### Calculated maximum atomic spin moment and density of states near the Fermi level of point defects in crystals that contain lithium

We report here the maximum atomic spin moment and density of states near the Fermi level of 11 point defects in crystals that contain lithium, as calculated at the PBEsol level in Quantum ESPRESSO 7.5.

```
crystal     crystal structure                                                                     defect  max. spin moment of an atom (μB)  DOS within 0.4 eV of the Fermi level (states/eV per atom)
Li3Cu2O4                 C2/m                                           N interstitial, cell of 28 atoms                               0.4                                                       0.22
Li2CoNiO4                Imma                                                 Si-doped, cell of 32 atoms                               1.0                                                       0.24
LiVO2                  P4/mmm                                                 Pd-doped, cell of 32 atoms                               1.2                                                       0.57
LiFeAs                 P4/nmm                                                 Ge-doped, cell of 24 atoms                               1.2                                                       0.61
Li3FeN2                  Ibam                                        Li-on-Fe antisite, cell of 24 atoms                               1.7                                                       0.33
SrLiFeO3                 P2/m                                                                    16.7% F                               2.0                                                       0.36
Li2Fe2AsP                Cmm2  Fe-on-P antisite, +1% biaxial strain in the (110) plane, cell of 24 atoms                               2.6                                                       0.60
LiFeO2               I4_1/amd                                                 Zn-doped, cell of 32 atoms                               2.6                                                       0.57
LiMnAs                 P4/nmm                                        As-on-Mn antisite, cell of 24 atoms                               3.3                                                       0.29
Li2MgMnPd4               R-3m                                                                     25% In                               3.6                                                       0.44
LiInAg2               Heusler                                                 Mn-doped, cell of 32 atoms                               4.0                                                       0.32
```

At 0.61 states/eV per atom, the density of states near the Fermi level of Ge-doped LiFeAs is the highest in the set. The lowest value, 0.22 states/eV per atom, belongs to the N interstitial in Li3Cu2O4. Within this set, the maximum atomic spin moment does not vary with the density of states near the Fermi level in any systematic way.